The effective hole mass and formation energy in this table belong to 11 crystals of space group P3m1 and result from calculations with rSCAN in VASP 6.6.1. Note the difference in origin: the calculations give the other values, while the formula gives the mean atomic mass.

```
crystal    hole mass (mₑ)  mean atomic mass (u)  formation energy (eV/atom)
LaScO3               1.98                 46.37                     -3.6642
LaAlO3               1.17                 42.78                     -3.0492
CaZnSeS              0.55                 54.12                     -1.3893
CaZnSe2              0.70                 65.85                     -1.3104
ScAl2InN4            0.78                 33.72                     -1.2424
MgZnSeS              0.45                 50.18                     -1.2137
ZnCdSeS              0.39                 72.21                     -0.8062
Al3SbAs2             0.25                 58.76                     -0.4788
In3As2P              0.06                 87.55                     -0.3731
HfSiC2               1.04                 57.65                     -0.2040
HgSiPN               0.30                 68.41                      0.0713
```

You can see a tendency for the effective hole mass to be smaller where the formation energy is higher. The tendency breaks for HfSiC2 and MgZnSeS. With -0.2040 eV/atom against -1.2137 eV/atom, the formation energy of HfSiC2 is higher, yet its effective hole mass (1.04 mₑ) is larger than that of MgZnSeS (0.45 mₑ). ScAl2InN4 and CaZnSeS also break the trend: ScAl2InN4 has the higher formation energy (-1.2424 eV/atom against -1.3893 eV/atom), yet its effective hole mass is larger (0.78 mₑ against 0.55 mₑ). The formation energy ranges from -3.6642 eV/atom for LaScO3 up to 0.0713 eV/atom for HgSiPN.